For 15 single layers, ionisation energy, minimum direct gap and electron affinity were calculated with PBE, using Quantum ESPRESSO.

| crystal | ionisation energy (eV) | minimum direct gap (eV) | electron affinity (eV) |
|---|---|---|---|
| MgCl2 | 8.291 | 6.0 | 2.310 |
| CaMgCl4 | 8.203 | 5.5 | 2.707 |
| IO3 | 8.095 | 1.9 | 6.180 |
| LiAlCl4 | 7.626 | 4.7 | 3.051 |
| SnPbCl4 | 6.842 | 2.9 | 4.346 |
| HfBrN | 6.270 | 2.4 | 4.192 |
| Sn2Se3S | 6.144 | 0.8 | 5.376 |
| GeSnSe2S2 | 6.115 | 0.7 | 5.674 |
| SnPbI4 | 6.078 | 2.5 | 3.960 |
| GeBiSbS4 | 5.913 | 1.2 | 4.899 |
| Ga2NCl | 5.750 | 2.2 | 3.583 |
| In2NCl | 5.604 | 0.9 | 4.678 |
| Bi2Sb2Te2SeS3 | 5.358 | 0.7 | 4.933 |
| InCl | 5.236 | 2.8 | 2.456 |
| InI | 4.892 | 2.2 | 2.737 |

Of all crystals here, IO3 has the largest electron affinity and MgCl2 the smallest. Where the minimum direct gap is larger, the electron affinity is usually smaller.

SnPbCl4 does not fit this trend. Its minimum direct gap is larger than that of InI (2.9 eV against 2.2 eV), yet its electron affinity is larger (4.346 eV against 2.737 eV). Among the 3 crystals that contain selenium, the mean electron affinity is 5.328 eV. Among the others it is 3.758 eV.